Calculated values of band gap and electron affinity are reported here for 9 sheets that contain sulfur. They were obtained with GPAW at the PBE+D3(BJ) level.

| crystal | form | band gap (eV) | electron affinity (eV) |
|---|---|---|---|
| W2Se3S | single layer | 1.66 | 3.522 |
| WS2 | parallel, S over S | 1.66 | 3.856 |
| Ga3InSe2S2 | single layer | 1.99 | 3.980 |
| In3TeSeS | 2 layers | 0.99 | 4.456 |
| GeS2 | 4 layers | 1.13 | 4.507 |
| PtS2 | parallel, S over Pt | 1.15 | 4.718 |
| WS3 | 2 layers | 1.07 | 4.767 |
| TiS3 | single layer | 0.29 | 5.100 |
| In2S3 | turned 180°, S over S | 0.96 | 5.858 |

On the whole, the band gap tends to be smaller where the electron affinity is larger. The trend does not hold for PtS2 and In3TeSeS. The electron affinity is larger for PtS2 (4.718 eV) than for In3TeSeS (4.456 eV), but the band gap of PtS2, 1.15 eV, is larger than the 0.99 eV of In3TeSeS. The mean band gap is 1.55 eV for the 3 crystals that contain selenium and 1.04 eV for those that do not. Across the table, the band gap is largest for Ga3InSe2S2 (1.99 eV) and smallest for TiS3 (0.29 eV).